### Worked example: maximum gap near the Fermi level and maximum atomic spin moment of point defects in crystals that contain magnesium

The table below lists the maximum gap near the Fermi level and maximum atomic spin moment of 19 point defects in crystals that contain magnesium, all calculated with HSE06 in VASP. The structures were not relaxed with the same method: that step was done earlier with r2SCAN.

| crystal | crystal structure | defect | max. gap near the Fermi level (eV) | max. spin moment of an atom (μB) |
|---|---|---|---|---|
| MgSiN2 | Pna2_1 | B-doped, cell of 32 atoms | 4.4 | 0.376 |
| MgZnO2 | R-3m | Li-doped, cell of 32 atoms | 4.0 | 0.175 |
| La2MgMnO6 | R-3 | Li-doped, cell of 40 atoms | 3.6 | 2.922 |
| MgO2 | Pa-3 | 3.12% B | 3.4 | 0.132 |
| Mg3ZnGe2O8 | R-3m | In-doped, cell of 28 atoms | 3.1 | 0.230 |
| Mg2SiO4 | P-3m1 | Sb-doped, cell of 42 atoms | 2.9 | 0.303 |
| Mg3CdO4 | P-4m2 | Cu-doped, cell of 32 atoms | 2.9 | 0.759 |
| MgSiO3 | C2/c | Sb-doped, cell of 60 atoms | 2.6 | 0.360 |
| Mg2ZnCdS4 | R3m | P-doped, cell of 32 atoms | 2.0 | 0.329 |
| Mg2ZnCdO4 | Cm | Zn vacancy (site 1 of 2), cell of 31 atoms | 2.0 | 0.376 |
| Mg6ZnO7 | C2/m | Sb-doped, cell of 42 atoms | 1.9 | 0.233 |
| Mg2Zn2CdO5 | Cm | Zn vacancy (site 1 of 2), cell of 29 atoms | 1.9 | 0.569 |
| MgZnSe2 | P3m1 | As-doped, cell of 36 atoms | 1.9 | 0.243 |
| Mg7ZnS8 | Cmmm | Ag-doped, cell of 48 atoms | 1.7 | 0.239 |
| Mg3Zn5O8 | Cm | Ag-doped, cell of 32 atoms | 1.6 | 0.362 |
| Mg2CdSe3 | Cc | P-doped, cell of 36 atoms | 1.5 | 0.310 |
| MgMoO4 | P2/c | Ag-doped, cell of 24 atoms | 1.3 | 0.536 |
| Mg2InAgS4 | I-42m | 5% Bi | 1.2 | 0.337 |
| Mg3BN3 | P6_3/mmc | Ge-doped, cell of 42 atoms | 0.7 | 0.314 |

Of the crystals in the table, B-doped MgSiN2 has the largest maximum gap near the Fermi level, 4.4 eV, and Ge-doped Mg3BN3 the smallest, 0.7 eV. If we sort the crystals by maximum atomic spin moment, the maximum gap near the Fermi level goes up and down without a clear pattern.